### Crystals that contain phosphorus: Poisson's ratio, shear modulus, maximum zone-centre phonon frequency without LO shift and elastic constant C11

Logged here are 15 crystals that contain phosphorus with their Poisson's ratio, shear modulus, maximum zone-centre phonon frequency without LO shift and elastic constant C11, computed at the SevenNet-l3i5 level using SevenNet.

| crystal | structure | Poisson's ratio | shear modulus (GPa) | max. phonon at Γ, no LO shift (cm⁻¹) | C11 (GPa) |
|---|---|---|---|---|---|
| Al3P3N8 | P-6 | 0.300 | 87.72 | 1111.97 | 306.5 |
| B5As4P | R3m | 0.289 | 63.65 | 624.03 | 220.6 |
| BP | zinc blende | 0.325 | 54.54 | 600.37 | 189.6 |
| AlP | zinc blende | 0.292 | 41.52 | 393.60 | 120.3 |
| Al2InAsP2 | P3m1 | 0.276 | 32.67 | 392.33 | 111.4 |
| CuGeP2 | I-42d | 0.376 | 24.85 | 343.44 | 109.0 |
| CdGeAsP | R3m | 0.338 | 16.61 | 334.36 | 69.7 |
| InP | wurtzite | 0.255 | 35.39 | 331.96 | 111.9 |
| In2TlP3 | P3m1 | 0.241 | 31.67 | 327.01 | 98.5 |
| In5As4P | R3m | 0.298 | 23.29 | 311.30 | 83.2 |
| In3AuP2Te2 | P-4m2 | 0.354 | 14.88 | 309.12 | 70.5 |
| Zr3P4 | I-43d | 0.369 | 43.08 | 296.51 | 203.4 |
| MnNiP2 | P-3m1 | 0.378 | 42.65 | 284.59 | 170.2 |
| ZnPbPF | P4/nmm | 0.409 | 13.10 | 282.54 | 112.9 |
| ZrCuP | P-62m | 0.354 | 44.77 | 277.03 | 167.4 |

Elastic constant C11 runs from 69.7 GPa for CdGeAsP up to 306.5 GPa for Al3P3N8. Where the elastic constant C11 is higher, the shear modulus is mostly higher as well, though not in every case. It does not hold for ZnPbPF against In2TlP3: elastic constant C11 112.9 GPa against 98.5 GPa, but shear modulus 13.10 GPa against 31.67 GPa, so the shear modulus of ZnPbPF is lower. Averaged over the 5 crystals that contain indium, the elastic constant C11 is 95.1 GPa. For the remainder the average is 167.0 GPa.